The volume per atom, density of states near the Fermi level and lattice parameter c of 7 crystals of space group I4mm that contain sulfur were calculated with GPAW at the PBEsol level and are collected in the table.

| crystal | volume per atom (Å³) | DOS within 0.2 eV of the Fermi level (states/eV per atom) | c (Å) |
|---|---|---|---|
| LaYCuS4 | 19.755 | 0.2 | 15.317 |
| BaCuSnS4 | 23.033 | 0.7 | 15.419 |
| TaVS5 | 31.040 | 0.6 | 11.093 |
| BaBiS2Br | 31.359 | 0.2 | 14.299 |
| TaSbS5 | 32.988 | 0.4 | 12.577 |
| TaNbS5 | 33.596 | 0.4 | 11.357 |
| ZrMoS5 | 34.547 | 0.5 | 11.718 |

In this table there is no clear relation between density of states near the Fermi level and lattice parameter c.